### Crystals of space group I2_12_12_1 that contain phosphorus, calculated mean nearest-neighbour distance and lattice parameter b

The table lists mean nearest-neighbour distance and lattice parameter b for 10 crystals of space group I2_12_12_1 that contain phosphorus. All values were calculated at the PET-OMat-S level with UPET.

| crystal | mean nearest-neighbour distance (Å) | b (Å) |
|---|---|---|
| MgGeAsP | 2.4423 | 5.941 |
| AlGa3Sb2P2 | 2.4920 | 5.856 |
| In4As3P | 2.6362 | 6.136 |
| MgSnSbP | 2.6478 | 6.341 |
| AlGa3As2P2 | 2.4187 | 5.624 |
| InCuPI | 2.4603 | 6.114 |
| ZnGeAsP | 2.4040 | 5.647 |
| Al3InAs2P2 | 2.4415 | 5.724 |
| MgSnBiP | 2.6618 | 6.423 |
| GaInAsP | 2.4809 | 5.840 |

Crystals with a larger mean nearest-neighbour distance mostly have a larger lattice parameter b as well. AlGa3Sb2P2 breaks the pattern when set beside InCuPI. Its mean nearest-neighbour distance is larger (2.4920 Å against 2.4603 Å). Its lattice parameter b, however, is smaller (5.856 Å against 6.114 Å). The mean nearest-neighbour distance ranges from 2.4040 Å for ZnGeAsP to 2.6618 Å for MgSnBiP.